### Results for crystals of space group Cm: minimum direct gaps

Here we have 15 crystals of space group Cm. Their minimum direct gaps were computed with PBE, using VASP 6.6.1. Before these calculations, the crystal structures were relaxed with a different method, PBEsol. The mean atomic mass simply comes from the formula and is not an output of the calculations.

```
crystal        minimum direct gap (eV)  mean atomic mass (u)
ZnCd3HgTe5                       0.482                124.12
Ge3SnTe4                         0.196                105.88
Ge3Sn3Te3SeS2                    0.214                 91.66
AlGaIn3As5                       0.178                 81.58
TaBi2SbO8                        3.104                 70.72
GaAlAs2                          1.134                 61.64
Al4SbAs2P                        1.022                 51.31
AlGaIn3N5                        0.449                 51.12
Y2HfSiO7                         4.880                 45.13
TaAl2SbO8                        3.140                 40.39
AlGa2InO6                        2.363                 37.72
Mg5Se2S3                         2.894                 37.56
Y2AlGaO6                         3.915                 37.05
ScGa3O6                          2.899                 35.01
YScAl4N6                         2.802                 27.15
```

The mean atomic mass and the minimum direct gap tend to move in opposite directions: where the mean atomic mass is higher, the minimum direct gap is mostly smaller. Look at Y2HfSiO7 and YScAl4N6 to see that the rule is not strict: Y2HfSiO7 has a higher mean atomic mass (45.13 u against 27.15 u), but a larger minimum direct gap (4.880 eV against 2.802 eV). Likewise, when we compare TaBi2SbO8 with AlGa2InO6, we see a higher mean atomic mass for TaBi2SbO8 (70.72 u vs. 37.72 u) together with a larger minimum direct gap (3.104 eV vs. 2.363 eV). The largest minimum direct gap in the table belongs to Y2HfSiO7 (4.880 eV), the smallest to AlGaIn3As5 (0.178 eV). Taking the 3 crystals that contain yttrium on their own gives a mean minimum direct gap of 3.866 eV, against 1.506 eV for the others.